## Films with (100) faces: electron affinity, surface energy, ionisation energy and mean nearest-neighbour distance

The table below gives the electron affinity, surface energy, ionisation energy and mean nearest-neighbour distance of 8 films with (100) faces, which I calculated with PBEsol in VASP 6.6.1.

| crystal | crystal structure | film | electron affinity (eV) | surface energy (J/m²) | ionisation energy (eV) | mean nearest-neighbour distance (Å) |
|---|---|---|---|---|---|---|
| SnO2(100) | rutile | 4.8 Å | 6.3 | 1.282 | 8.048 | 2.017 |
| Mg3Se2S(100) | I-4m2 | 6.2 Å | 3.3 | 0.565 | 5.886 | 2.462 |
| Si2GeC(100) | Pmn2_1 | 10.2 Å | 4.6 | 1.079 | 4.910 | 1.991 |
| CoSbS(100) | Pmn2_1 | 3.6 Å | 4.6 | 0.901 | 4.824 | 2.238 |
| K2S3(100) | Cmc2_1 | 14.3 Å | 3.4 | 0.273 | 4.746 | 2.496 |
| LaZnSbO(100) | P4/nmm | 6.3 Å | 2.8 | 0.791 | 2.897 | 2.446 |
| Sc2AlN3(100) | Cmc2_1 | 10.6 Å | 1.8 | 1.569 | 2.756 | 1.965 |
| K5Sr2Bi3(100) | I4/mmm | 11.5 Å | 2.6 | 0.333 | 2.694 | 3.478 |

I see a general tendency for the mean nearest-neighbour distance to decrease as the surface energy increases. The tendency does not hold for SnO2(100) and Si2GeC(100). Although SnO2(100) has the higher surface energy, 1.282 J/m² compared with 1.079 J/m², its mean nearest-neighbour distance of 2.017 Å is larger than the 1.991 Å of Si2GeC(100).